### Point defects in crystals that contain titanium, calculated outward shift of the neighbours and density of states near the Fermi level

This table holds calculated outward shift of the neighbours and density of states near the Fermi level for 11 point defects in crystals that contain titanium. The calculations used PBEsol and were run in VASP.

```
crystal     crystal structure                                                     defect  mean outward shift of neighbours (Å)  DOS within 0.4 eV of the Fermi level (states/eV per atom)
TiIrSi2                P2_1/m          Ir-on-Si antisite (6-fold site), cell of 32 atoms                                 0.173                                                      0.546
TiS                   WC type                         Ti-on-S antisite, cell of 36 atoms                                 0.095                                                      0.479
HfTi2Nb2N5               C2/m  N vacancy (next to 2 Hf, 1 Nb and 3 Ti), cell of 29 atoms                                 0.073                                                      0.423
Ti2CN                    Pmmn         Ti vacancy (next to 2 C and 4 N), cell of 31 atoms                                 0.071                                                      0.225
Ti3CN2                   Immm                 Ti vacancy (site 1 of 2), cell of 29 atoms                                 0.069                                                      0.272
Zr2Ti3N5                 C2/m          Zr-on-Ti antisite (site 1 of 2), cell of 30 atoms                                 0.058                                                      0.389
Ti5Si3               P6_3/mcm                Ti vacancy (15-fold site), cell of 31 atoms                                 0.002                                                      0.718
TiNi4Mo                 F-43m                               Ti vacancy, cell of 23 atoms                                -0.038                                                      1.452
TiRu                CsCl type                               Ru vacancy, cell of 31 atoms                                -0.060                                                      0.384
ZrTiN2                   R-3m                        Ti-on-Zr antisite, cell of 32 atoms                                -0.061                                                      0.378
SrTiSi2                Pmc2_1                               Sr vacancy, cell of 31 atoms                                -0.088                                                      0.810
```

The Ti vacancy in TiNi4Mo and the Ti vacancy in Ti2CN mark the two ends of the density of states near the Fermi level range. The value is 1.452 states/eV per atom for the Ti vacancy in TiNi4Mo and 0.225 states/eV per atom for the Ti vacancy in Ti2CN. We find no clear trend of the density of states near the Fermi level with the outward shift of the neighbours in this set.